The mean nearest-neighbour distance and density of states near the Fermi level of 7 crystals of space group Pm, calculated at the r2SCAN level with VASP 6.6.1, are listed in the table.

<table>
<tr><th>crystal</th><th>mean nearest-neighbour distance (Å)</th><th>DOS within 0.2 eV of the Fermi level (states/eV per atom)</th></tr>
<tr><td>CoPt2RuSi4</td><td>2.3480</td><td>0.2</td></tr>
<tr><td>LaTi3Si4</td><td>2.5372</td><td>0.5</td></tr>
<tr><td>Co2Pt2SiGe3</td><td>2.3496</td><td>0.2</td></tr>
<tr><td>Ni3PtSiGe3</td><td>2.3551</td><td>0.3</td></tr>
<tr><td>Hf2NiPtSi4</td><td>2.5025</td><td>0.3</td></tr>
<tr><td>Ti2V2PdSi3</td><td>2.4595</td><td>0.7</td></tr>
<tr><td>Si2Ge3Pb2C</td><td>2.2496</td><td>0.1</td></tr>
</table>

A broad positive correlation between mean nearest-neighbour distance and density of states near the Fermi level is observed, with a larger mean nearest-neighbour distance mostly going together with a higher density of states near the Fermi level. One counterexample is found in LaTi3Si4, whose mean nearest-neighbour distance is larger than that of Ti2V2PdSi3 (2.5372 Å against 2.4595 Å) while its density of states near the Fermi level is lower (0.5 states/eV per atom against 0.7 states/eV per atom). With 2.5372 Å, the mean nearest-neighbour distance of LaTi3Si4 is the largest in the set. The smallest mean nearest-neighbour distance, 2.2496 Å, is calculated for Si2Ge3Pb2C. It should be kept in mind that such calculations do not show whether every one of these crystals can be made. Some of them exist only on paper.